## Calculated bulk modulus, Young's modulus and band gap for crystals of four elements

Each row below is one of 12 crystals of four elements, with its bulk modulus, Young's modulus and band gap as calculated by GPAW 26.7.0 using r2SCAN.

| crystal | structure | bulk modulus (GPa) | Young's modulus (GPa) | band gap (eV) |
|---|---|---|---|---|
| KNaHI | P4mm | 13.24 | 10.60 | 4.048 |
| Be2GaCuS4 | I-42m | 93.36 | 129.07 | 2.447 |
| Mg2AlCuTe4 | I-42m | 45.24 | 48.01 | 1.950 |
| Al4SeC2S | I-4 | 115.52 | 176.78 | 1.887 |
| NaGa2TlTe4 | I422 | 24.98 | 35.81 | 1.278 |
| LiScRhSb | F-43m | 114.30 | 150.17 | 0.978 |
| GaIn2AsP2 | Imm2 | 70.95 | 97.24 | 0.969 |
| AlCd2AuTe4 | I-42m | 47.47 | 45.51 | 0.899 |
| ZnCd2Te2Se | P3m1 | 46.88 | 47.11 | 0.859 |
| Pb3TeSeS | P3m1 | 49.46 | 71.10 | 0.757 |
| Cd2HgTe2Se | I-4m2 | 43.82 | 38.93 | 0.419 |
| GaIn2Sb2As | Imm2 | 51.05 | 70.30 | 0.000 |

There is a general trend in the table for the bulk modulus to be higher where the Young's modulus is higher. One exception is Mg2AlCuTe4. Its Young's modulus is higher than that of AlCd2AuTe4 (48.01 GPa against 45.51 GPa), yet its bulk modulus is lower (45.24 GPa against 47.47 GPa). The highest Young's modulus in this set belongs to Al4SeC2S (176.78 GPa). The lowest belongs to KNaHI (10.60 GPa).